We calculated the maximum atomic spin moment and density of states near the Fermi level of 15 point defects in crystals that contain boron at the PBEsol level with Quantum ESPRESSO. The values are listed in the table below.

| crystal | crystal structure | defect | max. spin moment of an atom (μB) | DOS within 0.4 eV of the Fermi level (states/eV per atom) |
|---|---|---|---|---|
| LaAl2Ru2B | P4/mmm | Mn-doped, cell of 24 atoms | 0.0 | 0.5 |
| Mn2AlB2 | Cmmm | 10% Mo | 0.5 | 0.6 |
| CoNiB | Fmmm | Ni vacancy, −2.4% biaxial strain in the (100) plane, cell of 23 atoms | 0.8 | 0.8 |
| Fe3NiB4 | Pm | 12.5% C | 0.9 | 0.7 |
| FeNiB2 | Amm2 | 25% Co | 1.0 | 0.5 |
| AlFe2B2 | Cmmm | 10% N | 1.0 | 0.5 |
| Co2B | I4/mcm | 6.25% Pd | 1.3 | 1.0 |
| TaMnB4 | R3m | B vacancy (site 2 of 4), +1% biaxial strain in the (0001) plane, cell of 23 atoms | 1.3 | 0.4 |
| FeB | Cmcm | 8.33% Cr | 1.4 | 0.7 |
| MnCrB2 | Amm2 | Mn-on-Cr antisite, cell of 24 atoms | 1.5 | 0.8 |
| YCo4B | P6/mmm | Ca-doped, cell of 36 atoms | 1.7 | 1.1 |
| Fe3CoB4 | Amm2 | Mn-doped, cell of 24 atoms | 1.7 | 0.7 |
| Al2FeB6 | C2/m | B vacancy (site 1 of 3), cell of 26 atoms | 1.8 | 0.3 |
| Fe2B | I4/mcm | Fe vacancy, cell of 23 atoms | 2.0 | 0.8 |
| MnB2 | P6/mmm | Cu-doped, cell of 24 atoms | 2.3 | 0.3 |

For the crystals considered here, knowing the maximum atomic spin moment gives little indication of the density of states near the Fermi level. Averaged over the 4 crystals that contain aluminium, the maximum atomic spin moment is 0.8 μB. For the other crystals the average is 1.4 μB. The maximum atomic spin moment ranges from 0.0 μB for Mn-doped LaAl2Ru2B to 2.3 μB for Cu-doped MnB2.